# Results for sheets that contain tellurium, effective hole mass and band gap

Below are the effective hole mass and band gap for 10 sheets that contain tellurium, calculated with rev-vdW-DF2 as implemented in VASP 6.6.1.

| crystal | form | hole mass (mₑ) | band gap (eV) |
|---|---|---|---|
| WMoTeSe3 | single layer | 0.6 | 1.3 |
| Ga4TeSeS2 | single layer | 0.2 | 1.3 |
| HfPt3Te4Se4 | single layer | 0.4 | 0.3 |
| CdPTe3 | 2 layers | 0.3 | 0.6 |
| Bi2Te3 | 2 layers | 0.3 | 0.5 |
| Ge2Sn2TeSe3 | single layer | 0.2 | 0.7 |
| InSiTe3 | 2 layers | 0.3 | 0.6 |
| SnPbTe2 | 2 layers | 0.1 | 0.6 |
| ZnBi2Te4 | 2 layers | 0.3 | 0.3 |
| BiTeCl | 2 layers | 1.5 | 1.0 |

Of all the entries, BiTeCl shows the largest effective hole mass (1.5 mₑ) and SnPbTe2 the smallest (0.1 mₑ). Sorting by band gap tells little about the effective hole mass here, as the two do not appear to be related.